Bulk modulus and Debye temperature for crystals of space group P4/mmm

The table below lists the bulk modulus and Debye temperature of 14 crystals of space group P4/mmm, calculated at the PET-OMat-S level with UPET.

```
crystal    bulk modulus (GPa)  elastic Debye temperature (K)
In2NiSn                    58                          116.2
NdSn2Pb                    50                          137.1
Pb4Te3Se                   35                          155.9
ScHfCo2                   128                          342.0
CoPt                      152                          349.0
NiAgRu2                   206                          353.3
Nb3AlRu2                  174                          365.4
Mn3FeNi4                  145                          387.2
ZrTiPb2O6                 161                          448.6
Mg2Mn2N                    65                          465.3
Ni2CN                     243                          485.4
Lu5Y2GaN8                 163                          497.4
ZrHfC2                    229                          578.7
ZrCrN2                    202                          654.0
```

A higher bulk modulus tends to go with a higher Debye temperature, although not in every case. This does not hold for every pair. NiAgRu2 has the higher bulk modulus (206 GPa against 65 GPa for Mg2Mn2N), yet its Debye temperature is lower: 353.3 K against 465.3 K. Ni2CN and ZrCrN2 are a further exception: Ni2CN has the higher bulk modulus (243 GPa against 202 GPa), yet its Debye temperature, at 485.4 K, is lower than that of ZrCrN2 at 654.0 K. NiAgRu2 and ZrCrN2 have nearly the same bulk modulus (206 GPa and 202 GPa) but clearly different Debye temperatures (353.3 K and 654.0 K). For bulk modulus, the extremes are Ni2CN at 243 GPa and Pb4Te3Se at 35 GPa, the former being the highest and the latter the lowest in the table. Splitting the table, the 3 crystals that contain lead give a mean bulk modulus of 82 GPa and the others 160 GPa.